Crystals that contain boron compared by elastic constant C44, transverse speed of sound, Poisson's ratio and longitudinal speed of sound

For 6 crystals that contain boron, the elastic constant C44, transverse speed of sound, Poisson's ratio and longitudinal speed of sound were calculated with WC in GPAW 26.7.0, and the results are collected below.

| crystal | structure | C44 (GPa) | transverse speed of sound (km/s) | Poisson's ratio | longitudinal speed of sound (km/s) |
|---|---|---|---|---|---|
| BP | wurtzite | 134.0 | 7.396 | 0.136 | 11.395 |
| BP | zinc blende | 187.7 | 7.386 | 0.136 | 11.377 |
| GaB3P4 | P-43m | 123.8 | 5.612 | 0.192 | 9.089 |
| AlB2AsP2 | I-4m2 | 99.0 | 5.078 | 0.213 | 8.407 |
| GaBP2 | P-4m2 | 96.0 | 4.617 | 0.224 | 7.741 |
| AlGaB2As4 | P-42m | 75.1 | 3.615 | 0.232 | 6.121 |

A mean Poisson's ratio of 0.216 belongs to the 3 crystals that contain gallium, and one of 0.162 to all the others. The elastic constant C44 and the Poisson's ratio largely run against each other: a higher elastic constant C44 usually comes with a lower Poisson's ratio.